We ran PBEsol calculations in GPAW for 8 point defects in crystals that contain rhenium. The table shows the resulting density of states near the Fermi level and defect formation energy.

```json
[
  {"crystal": "Re2W", "crystal structure": "P-3m1", "defect": "W-on-Re antisite (next to 9 Re and 3 W), cell of 24 atoms", "DOS within 0.4 eV of the Fermi level (states/eV per atom)": 0.85, "defect formation energy (eV)": 0.527},
  {"crystal": "LuAlNiRe", "crystal structure": "F-43m", "defect": "Ni-on-Lu antisite, cell of 32 atoms", "DOS within 0.4 eV of the Fermi level (states/eV per atom)": 0.82, "defect formation energy (eV)": -0.420},
  {"crystal": "ReW3", "crystal structure": "Pm-3n", "defect": "Re-on-W antisite, cell of 32 atoms", "DOS within 0.4 eV of the Fermi level (states/eV per atom)": 0.71, "defect formation energy (eV)": 0.208},
  {"crystal": "Ru3Re", "crystal structure": "P6_3/mmc", "defect": "Re-on-Ru antisite, cell of 24 atoms", "DOS within 0.4 eV of the Fermi level (states/eV per atom)": 0.70, "defect formation energy (eV)": -0.083},
  {"crystal": "AlRe2", "crystal structure": "I4/mmm", "defect": "Al vacancy, cell of 26 atoms", "DOS within 0.4 eV of the Fermi level (states/eV per atom)": 0.47, "defect formation energy (eV)": 3.264},
  {"crystal": "Be4GaRe", "crystal structure": "F-43m", "defect": "Ga vacancy, cell of 23 atoms", "DOS within 0.4 eV of the Fermi level (states/eV per atom)": 0.40, "defect formation energy (eV)": 2.079},
  {"crystal": "ReMoS4", "crystal structure": "–", "defect": "S vacancy (next to 2 Mo and 1 Re), sheet, cell of 35 atoms", "DOS within 0.4 eV of the Fermi level (states/eV per atom)": 0.33, "defect formation energy (eV)": 1.329},
  {"crystal": "ReB2", "crystal structure": "P6_3/mmc", "defect": "O interstitial, cell of 25 atoms", "DOS within 0.4 eV of the Fermi level (states/eV per atom)": 0.20, "defect formation energy (eV)": 3.384}
]
```

Of all entries, the O interstitial in ReB2 has the highest defect formation energy, 3.384 eV. The Ni-on-Lu antisite in LuAlNiRe has the lowest one, -0.420 eV. A higher density of states near the Fermi level mostly goes with a lower defect formation energy here. Compare the W-on-Re antisite in Re2W (density of states near the Fermi level 0.85 states/eV per atom, defect formation energy 0.527 eV) with the Re-on-Ru antisite in Ru3Re (density of states near the Fermi level 0.70 states/eV per atom, defect formation energy -0.083 eV). Here the crystal with the higher density of states near the Fermi level has the higher defect formation energy.

Defect energies are given for atoms exchanged with the pure elements. The defects themselves are neutral.